The rows hold 9 crystals that contain oxygen. Their density and volume per atom are calculated values, obtained with PBE in VASP. The mean atomic mass is not a calculated result. It follows from the formula.

```
crystal      structure  mean atomic mass (u)  density (g/cm³)  volume per atom (Å³)
Cd4SbO          I4/mmm                  97.9             5.73                  28.4
LiTa4O          P4/mmm                 124.5             9.78                  21.1
Cd3TeO2         P6/mmm                  82.8             7.46                  18.4
SiO2             Fd-3m                  20.0             1.93                  17.3
Al4O            P4/mmm                  24.8             2.43                  16.9
MgHfO             P4mm                  72.9             7.84                  15.4
BaNa2MnP2O8      P-3m1                  30.6             3.86                  13.2
Zn2BeO3           R-3m                  31.3             5.20                  10.0
B2O               R-3m                  12.5             3.13                   6.7
```

The volume per atom ranges from 6.7 Å³ for B2O to 28.4 Å³ for Cd4SbO. Sort the rows by volume per atom, and the mean atomic mass mostly rises along with it. One exception is SiO2. Its volume per atom is larger than that of Zn2BeO3, 17.3 Å³ against 10.0 Å³. Yet its mean atomic mass is lower, 20.0 u against 31.3 u.